# Table of Poisson's ratio, mean nearest-neighbour distance and transverse speed of sound for crystals of space group Pmma

The Poisson's ratio, mean nearest-neighbour distance and transverse speed of sound in this table rest on calculations with PBEsol in the unnamed plane-wave code and cover 12 crystals of space group Pmma.

```
crystal,Poisson's ratio,mean nearest-neighbour distance (Å),transverse speed of sound (km/s)
Li2ZnAl,0.17,2.63,3.739
VCrB4,0.20,1.89,6.318
TaVB4,0.20,1.94,5.042
VWB4,0.25,1.93,4.518
SrCa,0.26,3.97,1.915
TaMoN2,0.28,2.17,3.878
In3Ru2Pb,0.29,2.75,2.317
AlCuPd2,0.34,2.56,2.640
CoW,0.34,2.57,2.623
TaNbP2,0.34,2.52,2.767
RuW,0.36,2.67,2.509
ZrTaV4,0.44,2.62,1.626
```

The mean nearest-neighbour distance ranges from 1.89 Å for VCrB4 to 3.97 Å for SrCa. Crystals with a larger mean nearest-neighbour distance tend to have a lower transverse speed of sound, though not in every case. Li2ZnAl runs against this trend. Its mean nearest-neighbour distance is larger than that of AlCuPd2 (2.63 Å against 2.56 Å), yet its transverse speed of sound is higher (3.739 km/s against 2.640 km/s). A similar mean nearest-neighbour distance does not mean a similar transverse speed of sound: Li2ZnAl has 2.63 Å and 3.739 km/s, ZrTaV4 has 2.62 Å and 1.626 km/s.